For 14 point defects in crystals that contain cadmium, the table gives the maximum shift of a host atom and outward shift of the neighbours as obtained from Stillinger-Weber calculations carried out with LAMMPS.

```
crystal     crystal structure                                                                             defect  max. shift of a host atom (Å)  mean outward shift of neighbours (Å)
Zn5CdSe2S4               P3m1                                   Cd-on-S antisite (site 4 of 4), cell of 36 atoms                          0.230                                  0.20
Cd2TeSe                 P-4m2                                                Te-on-Se antisite, cell of 32 atoms                          0.128                                  0.13
CdZnS2                   P3m1                                  Cd-on-Zn antisite (site 2 of 2), cell of 32 atoms                          0.147                                  0.12
HgCdTe2                   R3m                        Hg-on-Te antisite (next to 1 Cd and 3 Hg), cell of 28 atoms                          0.131                                  0.12
ZnCd2Te2S                P3m1                                                Cd-on-Zn antisite, cell of 24 atoms                          0.111                                  0.10
ZnCd2Se2S                Imm2                                                 Se-on-S antisite, cell of 30 atoms                          0.081                                  0.07
Cd2SeS                    R3m                                                 Se-on-S antisite, cell of 28 atoms                          0.059                                  0.06
Cd5SeS4                   R3m                                          S vacancy (site 1 of 4), cell of 29 atoms                          0.020                                  0.02
Cd3HgTe4                   Pm                                                Cd-on-Hg antisite, cell of 32 atoms                          0.007                                  0.01
Cd2HgS3                  P3m1                                         Cd vacancy (site 1 of 4), cell of 35 atoms                          0.005                                  0.00
Zn3Cd3Se5S               P3m1                                   S-on-Se antisite (site 2 of 5), cell of 36 atoms                          0.082                                 -0.06
Cd6Te2SeS3               P3m1                                  Se-on-Te antisite (site 1 of 2), cell of 36 atoms                          0.137                                 -0.12
Cd4Te3Se                  R3m  Cd vacancy (site 1 of 2), −3% biaxial strain in the (111) plane, cell of 31 atoms                          0.458                                 -0.29
Zn2CdSe3               P6_3mc                                                       Cd vacancy, cell of 47 atoms                          0.548                                 -0.47
```

Knowing the maximum shift of a host atom of a crystal in this table tells us little about its outward shift of the neighbours. Averaged over the 9 crystals that contain sulfur, the maximum shift of a host atom is 0.097 Å. For the remaining crystals the mean is 0.254 Å. The maximum shift of a host atom ranges from 0.005 Å for the Cd vacancy in Cd2HgS3 to 0.548 Å for the Cd vacancy in Zn2CdSe3.